Below, the table shows the density and band gap of 10 crystals that contain beryllium, as we calculate them with PW91 in SIESTA.

```
crystal        structure  density (g/cm³)  band gap (eV)
Be12Ni            I4/mmm              2.7           0.00
BeSiN2             P-6m2              2.8           0.00
BeO             wurtzite              3.0           7.48
Be4CdS5              R3m              3.1           1.86
Y2BeAs2Te          P-6m2              4.3           0.90
La2BeAs2Te         P-6m2              4.6           1.23
Be12Pt            I4/mmm              4.6           0.00
Be2HgSeS2           Imm2              5.3           1.24
ZnBe2Cd4HgSe8         Cm              5.5           0.77
BeCd2HgSe4            Pm              5.9           0.50
```

For this set of crystals, knowing the density tells us little about the band gap. With PW91, calculated band gaps usually fall below the measured ones.